Calculated net spin moment per atom and band gap for crystals of space group R-3

I ran vdW-DF-C09 calculations in SIESTA for 7 crystals of space group R-3, and the table collects the resulting net spin moment per atom and band gap.

| crystal | net moment per atom (μB) | band gap (eV) |
|---|---|---|
| ScFeBi2O6 | 0.5 | 0.456 |
| CrCl3 | 0.8 | 1.568 |
| NiPtF6 | 0.2 | 0.941 |
| MnFeBi2O6 | 0.7 | 0.000 |
| CoPtF6 | 0.4 | 0.206 |
| TiFeBi2O6 | 0.4 | 0.000 |
| VMnB2O6 | 0.6 | 0.000 |

If you take only the 4 crystals that contain oxygen, their mean band gap is 0.114 eV. For the others it is 0.905 eV. For these crystals, knowing the band gap does not help much in guessing the net spin moment per atom.